**Table of minimum direct gap and effective hole mass for sheets that contain selenium**

Below are 7 sheets that contain selenium. For each one, VASP 6.6.1 calculations at the r2SCAN level give the minimum direct gap and effective hole mass shown. The crystal structures were relaxed with r2SCAN+D3(BJ) before these calculations.

```
crystal	form	minimum direct gap (eV)	hole mass (mₑ)
ZrHfSe2S2	2 layers	0.99	0.232
Sn3Se4S2	single layer	1.24	0.405
Sn2SeS3	single layer	1.52	0.472
Mo2TeSe2S	single layer	1.46	0.631
GaSe	3 layers	2.10	0.912
InSe	2 layers	2.05	2.595
Ga2SeS	2 layers	2.27	3.497
```

As the effective hole mass rises, the minimum direct gap tends to rise too. The tendency breaks for Mo2TeSe2S and Sn2SeS3. With 0.631 mₑ against 0.472 mₑ, the effective hole mass of Mo2TeSe2S is larger, yet its minimum direct gap (1.46 eV) is smaller than that of Sn2SeS3 (1.52 eV). The minimum direct gap is largest for Ga2SeS, at 2.27 eV, and smallest for ZrHfSe2S2, at 0.99 eV.